### Formation energy and density of states near the Fermi level across crystals that contain silver

We calculate the formation energy and density of states near the Fermi level of 13 crystals that contain silver with PBE, running CP2K, and collect the results in this table.

| crystal | formation energy (eV/atom) | DOS within 0.2 eV of the Fermi level (states/eV per atom) |
|---|---|---|
| AgRu3 (I4/mmm) | 0.548 | 1.37 |
| AgPt3 (Cu3Au type) | 0.050 | 0.97 |
| AgPd2Sn (F-43m) | -0.207 | 0.43 |
| GaIn3Ag3Sb (Pm) | 0.043 | 0.38 |
| AlCuAgPt (Pmmm) | -0.348 | 0.37 |
| AlAg (R-3m) | -0.040 | 0.35 |
| Cu3AgPt (Cm) | -0.014 | 0.34 |
| Ag2Hg (P6_3/mmc) | 0.074 | 0.31 |
| LaAgBiSb (P4/nmm) | -0.680 | 0.31 |
| MgAg (CsCl type) | -0.242 | 0.27 |
| MgCd2Ag4Sn (R-3m) | -0.047 | 0.26 |
| Cu3Ag3Sn2 (R3m) | 0.115 | 0.23 |
| AgGe2BiP4 (I-4) | 0.112 | 0.16 |

The table's highest formation energy belongs to AgRu3 (0.548 eV/atom), its lowest to LaAgBiSb (-0.680 eV/atom). Knowing the density of states near the Fermi level of a crystal here tells little about its formation energy.